## A table of density, mean nearest-neighbour distance and formation energy for crystals of space group P2/m

We calculated the density, mean nearest-neighbour distance and formation energy for 13 crystals of space group P2/m and collected the results in the table below. The method was MACE-MPA-0, and the program was MACE 0.3.16. Unlike the other columns, the mean atomic mass needed no calculation. We worked it out from the formula.

```
crystal,mean atomic mass (u),density (g/cm³),mean nearest-neighbour distance (Å),formation energy (eV/atom)
TaMo3,117,11.93,2.750,-0.09
Cu3AuSn4,108,8.71,2.663,-0.06
AgMo5,98,10.14,2.679,0.25
In4Cu7Au,92,9.63,2.684,0.04
La4Se3O3,84,6.03,2.581,-2.59
Cr3RuAs4,70,7.06,2.529,-0.17
ScInSeS2,61,4.30,2.596,-0.98
Mn3Co2Ni7,58,8.40,2.516,-0.08
TiNi2MoSi4,47,5.87,2.393,-0.42
Al5Cd,41,3.88,2.855,0.08
Zr3TiO8,37,4.92,2.061,-3.38
ZrTiGe2O8,34,5.26,1.945,-2.51
MnFeB8,20,4.61,1.763,-0.27
```

Looking down the formation energy column, we found the largest value for AgMo5 (0.25 eV/atom) and the smallest for Zr3TiO8 (−3.38 eV/atom). When we sorted the crystals by formation energy, the mean nearest-neighbour distance mostly rose along with it: where the formation energy was higher, the mean nearest-neighbour distance was usually larger too. The trend did not hold for every pair. MnFeB8 had the higher formation energy (−0.27 eV/atom against −2.59 eV/atom), yet its mean nearest-neighbour distance (1.763 Å) was smaller than that of La4Se3O3 (2.581 Å). Among the crystals, 3 contain oxygen. Their mean formation energy was −2.83 eV/atom, while the others had a mean formation energy of −0.17 eV/atom.